Calculated density, mean nearest-neighbour distance and band gap for crystals that contain lanthanum

For 15 crystals that contain lanthanum I give here the density, mean nearest-neighbour distance and band gap. The values come from my own calculations with AM05, run in Quantum ESPRESSO 7.5. Of the quantities listed, only the mean atomic mass is not a calculated value, because it is given by the formula.

| crystal | structure | density (g/cm³) | mean nearest-neighbour distance (Å) | band gap (eV) | mean atomic mass (u) |
|---|---|---|---|---|---|
| LaClO | P4/nmm | 5.49 | 2.63 | 4.14 | 63.45 |
| RbLaO2 | R-3m | 5.42 | 2.59 | 3.47 | 64.09 |
| La2LuYO6 | P3m1 | 7.37 | 2.31 | 3.45 | 63.77 |
| La2MgSiO6 | P4/mmm | 6.43 | 1.98 | 3.11 | 42.62 |
| La2MgGeO6 | P4/mmm | 6.75 | 2.04 | 2.94 | 47.07 |
| LaAl2BiO6 | P4/mmm | 7.72 | 2.04 | 2.92 | 49.78 |
| La2MgO4 | I4/mmm | 6.47 | 2.12 | 2.44 | 52.30 |
| KLaTi2O6 | Fm-3m | 5.21 | 2.11 | 1.82 | 36.97 |
| LaNbO4 | P-4m2 | 6.58 | 2.15 | 1.37 | 49.30 |
| LaMg2 | cubic Laves | 3.77 | 3.26 | 0.00 | 62.51 |
| LaTe | rock salt | 6.76 | 3.20 | 0.00 | 133.25 |
| LaZn5 | P6/mmm | 7.49 | 2.68 | 0.00 | 77.63 |
| LaH2 | fluorite | 5.30 | 2.43 | 0.00 | 46.98 |
| La3InC | Pm-3m | 6.50 | 2.80 | 0.00 | 108.71 |
| LaCoO3 | R-3c | 7.55 | 2.01 | 0.00 | 49.17 |

- The mean nearest-neighbour distance ranges from 1.98 Å for La2MgSiO6 to 3.26 Å for LaMg2.
- A larger mean nearest-neighbour distance mostly goes with a higher mean atomic mass in this table.
- The tendency does not hold for LaH2 and LaAl2BiO6: with 2.43 Å the mean nearest-neighbour distance of LaH2 is larger than the 2.04 Å of LaAl2BiO6, while the mean atomic mass of LaH2, 46.98 u, is lower than that of LaAl2BiO6, 49.78 u.